# Exercise: shear modulus and volume per atom for a set of crystals of three elements

The table below lists the shear modulus and volume per atom of 10 crystals of three elements, all calculated with PET-OMat-S in UPET.

| crystal | structure | shear modulus (GPa) | volume per atom (Å³) |
|---|---|---|---|
| PtIrSi2 | Pmm2 | 58 | 14.409 |
| NbMoSi4 | Cmmm | 134 | 14.182 |
| Zr5HfN6 | P2/m | 130 | 12.057 |
| ZrTi4N5 | R-3m | 148 | 10.118 |
| Si2Ge5C3 | R3m | 42 | 15.424 |
| MnWB8 | P2/m | 204 | 7.946 |
| NbPbO3 | cubic perovskite | 61 | 13.880 |
| NbW3Si8 | Immm | 152 | 13.953 |
| Ta2WN3 | P-6 | 157 | 11.331 |
| V6GaPb | Pm-3 | 18 | 14.855 |

The volume per atom and the shear modulus broadly move in opposite directions: the crystals with a larger volume per atom are, for the most part, those with a lower shear modulus. This does not hold for every pair. Although the volume per atom of NbMoSi4 (14.182 Å³) is larger than that of NbPbO3 (13.880 Å³), the shear modulus of NbMoSi4 is higher: 134 GPa against 61 GPa. Compare NbPbO3 and NbW3Si8. Their volumes per atom are nearly equal (13.880 Å³ and 13.953 Å³), whereas the shear modulus is 61 GPa for the one and 152 GPa for the other. Of all the crystals listed, Si2Ge5C3 has the largest volume per atom (15.424 Å³) and MnWB8 the smallest (7.946 Å³). Taking the 4 crystals that contain silicon on their own, we find a mean volume per atom of 14.492 Å³. For the remainder the mean is 11.698 Å³.